Results on minimum direct gaps for crystals of space group Cm

This report covers 9 crystals of space group Cm. Their minimum direct gaps were obtained from PBE calculations carried out in SIESTA 5.4.2 and are given in the following table. All calculations start from structures that had previously been relaxed with PBEsol. The mean atomic mass is included for reference. It is obtained from the formula and does not depend on the calculations.

| crystal | mean atomic mass (u) | minimum direct gap (eV) |
|---|---|---|
| In6SbAsP4 | 84.1 | 0.2 |
| Ga5SbAs4 | 77.0 | 0.3 |
| Ga6SbAsP4 | 61.6 | 0.9 |
| AlGa2BiO6 | 47.1 | 2.6 |
| Y2HfSiO7 | 45.1 | 4.9 |
| Al6SbAsP4 | 40.2 | 1.1 |
| Sc3AlIn2N6 | 39.6 | 1.5 |
| ScGa3O6 | 35.0 | 2.8 |
| LaY3Si6N8O6 | 32.6 | 3.4 |

The minimum direct gap ranges from 0.2 eV for In6SbAsP4 to 4.9 eV for Y2HfSiO7. Where the mean atomic mass is higher, the minimum direct gap is usually smaller.

The comparison of AlGa2BiO6 with Al6SbAsP4 runs against this tendency. Although the mean atomic mass of AlGa2BiO6 is higher, at 47.1 u compared with 40.2 u, its minimum direct gap of 2.6 eV is larger than the 1.1 eV of Al6SbAsP4. The tendency is not followed by Y2HfSiO7 and Sc3AlIn2N6 either. For Y2HfSiO7 the mean atomic mass is 45.1 u and for Sc3AlIn2N6 it is 39.6 u, so that Y2HfSiO7 has the higher mean atomic mass. Its minimum direct gap, however, is larger: 4.9 eV for Y2HfSiO7 against 1.5 eV for Sc3AlIn2N6. In the series Al6SbAsP4 1.1 eV, Ga6SbAsP4 0.9 eV, In6SbAsP4 0.2 eV, only one element changes, moving down a single group of the periodic table, and the minimum direct gap falls at each step. It remains outside the scope of such calculations to show whether all these crystals can be made, and some are known only on paper.